Table of lattice parameter b, band gap and lattice parameter c for crystals of space group P2/m that contain silicon

For 8 crystals of space group P2/m that contain silicon, lattice parameter b, band gap and lattice parameter c were computed at the LDA level with VASP 6.6.1, as listed below.

| crystal | b (Å) | band gap (eV) | c (Å) |
|---|---|---|---|
| Si3Ge | 3.863 | 0.35 | 6.683 |
| CoNiRu2Si8 | 3.783 | 0.00 | 6.912 |
| CoPtRu2Si8 | 3.813 | 0.00 | 6.987 |
| CoPdRu2Si8 | 3.805 | 0.00 | 7.021 |
| Si3GeO8 | 2.729 | 3.98 | 8.467 |
| NbW2MoSi8 | 3.200 | 0.00 | 8.507 |
| HfSi3O8 | 2.797 | 1.70 | 8.750 |
| ZrSi3O8 | 2.800 | 1.22 | 8.810 |

Mean band gap: 2.30 eV for the 3 entries that contain oxygen, 0.07 eV for the rest. A larger band gap tends to go with a smaller lattice parameter b in this set. The trend breaks for Si3Ge and CoNiRu2Si8. Although the band gap of Si3Ge is larger, at 0.35 eV against 0.00 eV, its lattice parameter b of 3.863 Å is larger than the 3.783 Å of CoNiRu2Si8.